The workflow computed volume per atom and density for 10 crystals that contain tantalum. It used PET-OMAD-S as the method and UPET 0.3.1 as the program. The results are collected in the following table. The mean atomic mass is not a calculated result. It follows directly from the chemical formula.

```
crystal           mean atomic mass (u)  volume per atom (Å³)  density (g/cm³)
Ta3VSe10 (Amm2)                   98.8                31.708              5.2
TaVSe5 (Pm)                       89.5                28.037              5.3
TiTaAl4 (Amm2)                    56.1                15.643              6.0
TiTaSi4 (P2/c)                    56.9                14.069              6.7
Ta3SbO10 (Pmm2)                   58.9                13.798              7.1
ZrTaNb4N6 (P3m1)                  60.7                10.699              9.4
Ta2NbVN4 (P3m1)                   70.2                12.204              9.6
TaAsP (P4/mmm)                    95.6                15.183             10.5
ZrTa3C4 (C2/m)                    85.3                11.303             12.5
ZrTa3C4 (Pm-3m)                   85.3                11.291             12.5
```

The data show an inverse tendency. A higher density generally comes with a smaller volume per atom. TaAsP and Ta3SbO10 are an example of an exception. Although the density of TaAsP is higher, at 10.5 g/cm³ against 7.1 g/cm³, its volume per atom is larger, at 15.183 Å³ against 13.798 Å³.

Heavier atoms explain why TaAsP is denser than Ta3SbO10. The mean atomic mass is 95.6 u for TaAsP and 58.9 u for Ta3SbO10. This outweighs the larger volume per atom of TaAsP. The comparison of ZrTa3C4 (C2/m) with ZrTaNb4N6 gives another exception. ZrTa3C4 (C2/m) reaches the higher density of the two, with 12.5 g/cm³ for ZrTa3C4 (C2/m) and 9.4 g/cm³ for ZrTaNb4N6. For volume per atom, the value of ZrTa3C4 (C2/m) is larger, with 11.303 Å³ for ZrTa3C4 (C2/m) and 10.699 Å³ for ZrTaNb4N6. Density is mean atomic mass over volume per atom. ZrTa3C4 (C2/m) has the larger volume per atom, so its higher density comes from its mass. Its atoms weigh 85.3 u on average, and those of ZrTaNb4N6 weigh 60.7 u.